Computed density and mean nearest-neighbour distance for crystals that contain nickel

The table that follows gathers 17 crystals that contain nickel together with their density and mean nearest-neighbour distance. The values are not measured but calculated, with HSE06 as implemented in the unnamed code. The column of mean atomic masses stands apart from the others: its values follow from the composition alone.

| crystal | structure | mean atomic mass (u) | density (g/cm³) | mean nearest-neighbour distance (Å) |
|---|---|---|---|---|
| HfNiSi2 | Pmn2_1 | 73.34 | 8.718 | 2.434 |
| Al2Ni | P-62m | 37.55 | 4.720 | 2.483 |
| ZrNiGe | P6_3mc | 74.18 | 7.823 | 2.498 |
| NiCu2Sn | Amm2 | 76.12 | 9.247 | 2.586 |
| BaSrNi2S6 | P-3m1 | 53.47 | 4.207 | 2.451 |
| Ta2Ni | I4/mcm | 140.20 | 15.071 | 2.556 |
| Al2Ni5Cu | I4/mmm | 51.37 | 7.681 | 2.485 |
| VAlNi2 | Heusler | 48.83 | 6.855 | 2.486 |
| NiPd3Si8 | Pm-3m | 50.22 | 5.497 | 2.394 |
| Al2Ni | antifluorite | 37.55 | 4.172 | 2.442 |
| Al4CoNi | P4/mmm | 37.59 | 4.226 | 2.422 |
| Nb2CoNi2Si4 | P3m1 | 52.72 | 6.099 | 2.344 |
| Y2NiO4 | I4/mmm | 42.93 | 6.003 | 2.027 |
| CaNiO2 | Cmcm | 32.69 | 4.326 | 1.987 |
| NiSi | Pnma | 43.39 | 6.105 | 2.258 |
| TaAlNi2 | Heusler | 81.33 | 10.343 | 2.569 |
| Al3Ni4Ge | Im-3m | 48.54 | 6.835 | 2.484 |

No crystal in the table exceeds Ta2Ni in density (15.071 g/cm³), and none falls below Al2Ni (antifluorite) (4.172 g/cm³). There is a tendency, though not a strict one, for the density to increase with the mean atomic mass. Consider BaSrNi2S6 and NiSi. The mean atomic mass is 53.47 u for BaSrNi2S6 and 43.39 u for NiSi, so BaSrNi2S6 has the higher mean atomic mass. Its density, however, is lower: 4.207 g/cm³, as against 6.105 g/cm³. Comparing BaSrNi2S6 with NiSi, the heavier atoms of BaSrNi2S6 are outweighed by the larger space they fill. With a volume per atom of 21.104 Å³ against 11.802 Å³, BaSrNi2S6 ends up as the less dense crystal.